### Computed ionisation energy and minimum direct gap of sheets that contain tellurium

All 18 sheets that contain tellurium in the table were run through GPAW 26.7.0 with PBE0@PBE to obtain their ionisation energy and minimum direct gap. For the structures, a prior PBE+D3(BJ) relaxation was used.

\begin{tabular}{lrrr}
\hline
crystal & form & ionisation energy (eV) & minimum direct gap (eV) \\
\hline
GaTeCl & 2 layers & 7.331 & 3.763 \\
In8Te2Se5S & single layer & 6.661 & 2.929 \\
Ga3TeSe2 & single layer & 6.400 & 3.286 \\
TeI & single layer & 6.245 & 2.207 \\
Bi2TeSe2 & 3 layers & 6.028 & 1.603 \\
Ga4TeSe2S & 2 layers & 6.003 & 2.784 \\
Bi3SbTe6 & single layer & 5.791 & 2.156 \\
BiSbTeSe2 & turned 180°, Se over Sb & 5.730 & 1.540 \\
Bi4Te2Se3S & 2 layers & 5.680 & 1.252 \\
InTe & 2 layers & 5.606 & 2.128 \\
GaTe & turned 180°, Te over Ga & 5.511 & 2.579 \\
BiSb3Te4Se2 & single layer & 5.472 & 1.898 \\
Bi2Te2Se & 2 layers & 5.469 & 1.277 \\
Bi2Te3 & 2 layers & 5.354 & 1.363 \\
Bi5SbTe9 & 2 layers & 5.301 & 1.344 \\
WMoTe4 & single layer & 5.249 & 2.337 \\
Sb2Te3 & 2 layers & 5.076 & 1.549 \\
SbAsTe2S & 3 layers & 5.013 & 1.208 \\
\hline
\end{tabular}

Looking down the minimum direct gap column, the values run from 1.208 eV for SbAsTe2S to 3.763 eV for GaTeCl. There is a general tendency for a larger minimum direct gap to come with a higher ionisation energy. Compared with BiSbTeSe2, WMoTe4 has a larger minimum direct gap, 2.337 eV against 1.540 eV, and nevertheless a lower ionisation energy, 5.249 eV against 5.730 eV. Also off the trend are GaTe and Bi2TeSe2. The minimum direct gap of GaTe is larger (2.579 eV against 1.603 eV), while its ionisation energy is lower than that of Bi2TeSe2 (5.511 eV against 6.028 eV). Among the 4 crystals that contain gallium, the mean minimum direct gap comes to 3.103 eV, while the others have a mean of 1.771 eV.